The table lists the density and mean nearest-neighbour distance of 11 crystals that contain copper, calculated with r2SCAN in GPAW 26.7.0. No calculation is needed for the mean atomic mass, which follows from the formula.

| crystal | structure | mean atomic mass (u) | density (g/cm³) | mean nearest-neighbour distance (Å) |
|---|---|---|---|---|
| AlGaCu2Te2Se2 | C2 | 79.6 | 5.390 | 2.474 |
| NaCu4Se4 | P-3m1 | 65.9 | 5.603 | 2.457 |
| NaCu4SeS3 | P3m1 | 50.3 | 4.771 | 2.339 |
| Cu5Br4F | I4/mmm | 65.6 | 5.761 | 2.393 |
| Cu3AgBr4 | P-43m | 77.3 | 5.203 | 2.498 |
| Ni2CuSn | Heusler | 74.9 | 9.593 | 2.563 |
| Rb2InCuF6 | Fm-3m | 46.3 | 4.850 | 2.296 |
| Sc4Cu3Au | Im-3m | 70.9 | 6.642 | 2.845 |
| FeCu2SnS4 | Fmm2 | 53.7 | 4.513 | 2.324 |
| HfCu2P2 | P-3m1 | 73.5 | 7.972 | 2.378 |
| CdCuAgGeTe4 | C2 | 108.4 | 5.956 | 2.632 |

Where the mean nearest-neighbour distance is larger, the mean atomic mass is mostly higher too. Sc4Cu3Au and AlGaCu2Te2Se2 go against this tendency. The mean nearest-neighbour distance of Sc4Cu3Au is larger (2.845 Å against 2.474 Å), yet its mean atomic mass is lower: 70.9 u against 79.6 u. Of all entries, Sc4Cu3Au has the largest mean nearest-neighbour distance (2.845 Å) and Rb2InCuF6 the smallest (2.296 Å).